In this example we look at 15 crystals that contain nickel. For each of them the table gives the density of states near the Fermi level, formation energy, maximum atomic spin moment and degree of spin polarisation near the Fermi level, all calculated with PBEsol using the unnamed plane-wave code.

| crystal | DOS within 0.2 eV of the Fermi level (states/eV per atom) | formation energy (eV/atom) | max. spin moment of an atom (μB) | degree of spin polarisation (%) |
|---|---|---|---|---|
| Fe2CoNi2 (R-3m) | 1.222 | 0.030 | 2.38 | 48.3 |
| FeCoNi (Imm2) | 1.123 | 0.015 | 2.50 | 66.2 |
| CaCoNiGe2 (I-4m2) | 0.641 | -0.538 | 0.56 | 4.4 |
| FeNi (Pmma) | 0.882 | -0.020 | 2.52 | 49.5 |
| Mn2Ni3Cu3 (P4mm) | 0.341 | -0.003 | 3.35 | 25.5 |
| Co3Ni3Ir (R3m) | 1.347 | 0.072 | 1.74 | 49.1 |
| BaNi3O4 (Cmmm) | 0.641 | -1.237 | 0.73 | 52.9 |
| Co3Ni3Ru2 (P-4m2) | 1.568 | 0.152 | 1.24 | 6.8 |
| La2NiSiO6 (P4/mmm) | 0.163 | -2.730 | 0.38 | 59.8 |
| Fe2Ni5 (R-3m) | 1.381 | 0.021 | 2.36 | 55.3 |
| Ni6PtRu (Pmm2) | 1.628 | 0.046 | 0.81 | 28.8 |
| Co2Ni2Pt (R3m) | 1.223 | 0.048 | 1.78 | 72.0 |
| NiPd (R-3m) | 1.578 | 0.073 | 0.84 | 76.3 |
| Fe3CoNiPd (Amm2) | 0.858 | 0.021 | 2.77 | 53.0 |
| Fe2Ni2Ru (R-3m) | 1.150 | 0.103 | 2.13 | 23.3 |

Of all the crystals listed, Ni6PtRu has the highest density of states near the Fermi level (1.628 states/eV per atom) and La2NiSiO6 the lowest (0.163 states/eV per atom). As a rule of thumb for this table, a higher formation energy mostly comes with a higher density of states near the Fermi level, even if not every pair of crystals follows it. We should not expect the rule to hold for every pair. For Fe2Ni2Ru and Fe2Ni5, the formation energy values are 0.103 eV/atom and 0.021 eV/atom, so Fe2Ni2Ru has the higher one, but the density of states near the Fermi level values are 1.150 states/eV per atom and 1.381 states/eV per atom, and the density of states near the Fermi level of Fe2Ni2Ru is lower. If we separate the crystals that contain ruthenium from the others, we find a mean density of states near the Fermi level of 1.449 states/eV per atom for these 3 and 0.950 states/eV per atom for the remaining ones.